### Computed density and volume per atom of crystals that contain arsenic

The table gives density and volume per atom of 12 crystals that contain arsenic. These are calculated values, obtained with SevenNet-l3i5 in SevenNet. Unlike the other columns, mean atomic mass is not a calculated value. It is set by the formula.

```
crystal,structure,mean atomic mass (u),density (g/cm³),volume per atom (Å³)
PbSbAsO6,P312,55.54,6.47,14.27
Sc2AlAs3,P-6m2,56.94,4.64,20.40
AlGa3In4As2P6,Pm,64.44,4.39,24.37
Zn2Ge2As3P,C2,66.47,4.86,22.73
ZnGeAs2,I-42d,71.96,5.07,23.57
Ga6SbAs5,P3m1,76.23,5.12,24.73
ZnSnAs2,R3m,83.48,5.26,26.33
In3As2N,P3m1,84.72,5.77,24.38
CuAsTe,Pnma,88.69,5.75,25.60
GaIn5SbAs4P,Cm,91.35,5.20,29.16
InAs,rock salt,94.87,6.60,23.86
Tl3AsSe3,R3m,132.14,6.92,31.70
```

Tl3AsSe3 has the largest volume per atom in the table, at 31.70 Å³. PbSbAsO6 has the smallest, at 14.27 Å³. In most cases, a higher mean atomic mass goes with a larger volume per atom. Compare InAs and ZnSnAs2. Mean atomic mass: 94.87 u and 83.48 u. Volume per atom: 23.86 Å³ and 26.33 Å³. So InAs has the higher mean atomic mass but the smaller volume per atom.